Listed below are 7 crystals of three elements together with their bulk moduli, as calculated with r2SCAN using the unnamed code. The column with the mean atomic mass is derived from the formula and not from any calculation.

| crystal | structure | bulk modulus (GPa) | mean atomic mass (u) |
|---|---|---|---|
| LiAlO2 | R-3m | 150 | 16.5 |
| CsSnI3 | P4/mbm | 17 | 126.5 |
| ZnAl2O4 | spinel | 213 | 26.2 |
| HgCr2O4 | spinel | 181 | 52.7 |
| LiInTe2 | chalcopyrite | 26 | 94.2 |
| SnClF | Pnma | 13 | 57.7 |
| Ti4AlN3 | P6_3/mmc | 211 | 32.6 |

A crystal with a higher bulk modulus usually has a lower mean atomic mass, with some exceptions. The trend does not hold for Ti4AlN3 and LiAlO2. Although the bulk modulus of Ti4AlN3 is higher, at 211 GPa compared with 150 GPa, its mean atomic mass is higher: 32.6 u against 16.5 u. The 3 crystals that contain aluminium have a mean bulk modulus of 191 GPa, while the others average 59 GPa.